The table lists the density, volume per atom, formation energy and density of states near the Fermi level of 9 crystals that contain cobalt, calculated with PBEsol in Quantum ESPRESSO.

| crystal | structure | density (g/cm³) | volume per atom (Å³) | formation energy (eV/atom) | DOS within 0.2 eV of the Fermi level (states/eV per atom) |
|---|---|---|---|---|---|
| Al4CoNiPt2 | Cmmm | 9.922 | 12.9 | -0.77 | 0.5 |
| Sc6CoTe2 | P-62m | 5.189 | 20.8 | -0.71 | 1.2 |
| TiAlCoCu | Pmm2 | 6.425 | 12.7 | -0.21 | 0.7 |
| TiZn2Co | Heusler | 7.745 | 12.7 | -0.14 | 0.5 |
| Fe2CoNi5 | P4/mmm | 9.089 | 10.6 | -0.08 | 0.6 |
| MnCoNi6 | P4/mmm | 9.088 | 10.6 | -0.04 | 1.1 |
| Co2Ni3Pt3 | P4mm | 14.816 | 12.3 | -0.01 | 1.4 |
| Co2Ni | Cm | 9.418 | 10.4 | -0.01 | 0.9 |
| FeCoC4 | R-3m | 5.866 | 7.7 | 1.57 | 0.7 |

A larger volume per atom is mostly accompanied by a lower formation energy. Compared with Fe2CoNi5, Co2Ni3Pt3 has a larger volume per atom (12.3 Å³ against 10.6 Å³), while its formation energy is higher (-0.01 eV/atom against -0.08 eV/atom).